This table lists the mean nearest-neighbour distance and band gap of 8 sheets that contain iodine. All values were calculated with LDA in GPAW 26.7.0.

| crystal | mean nearest-neighbour distance (Å) | band gap (eV) |
|---|---|---|
| VIN | 2.2103 | 0.00 |
| WPI | 2.5334 | 0.00 |
| NbIN | 2.3164 | 0.00 |
| TaIN | 2.3169 | 0.00 |
| TiPI | 2.5302 | 0.76 |
| ZnI2 | 2.7824 | 1.87 |
| SrSnI2F2 | 2.7262 | 2.17 |
| CaSnI2F2 | 2.6447 | 2.20 |

The 3 crystals that contain nitrogen have a mean band gap of 0.00 eV. For the others the mean is 1.40 eV. Crystals with a larger mean nearest-neighbour distance tend to have a larger band gap as well. ZnI2 and CaSnI2F2 break the pattern. ZnI2 has the larger mean nearest-neighbour distance, at 2.7824 Å against 2.6447 Å. Its band gap, 1.87 eV, is smaller than the 2.20 eV of CaSnI2F2.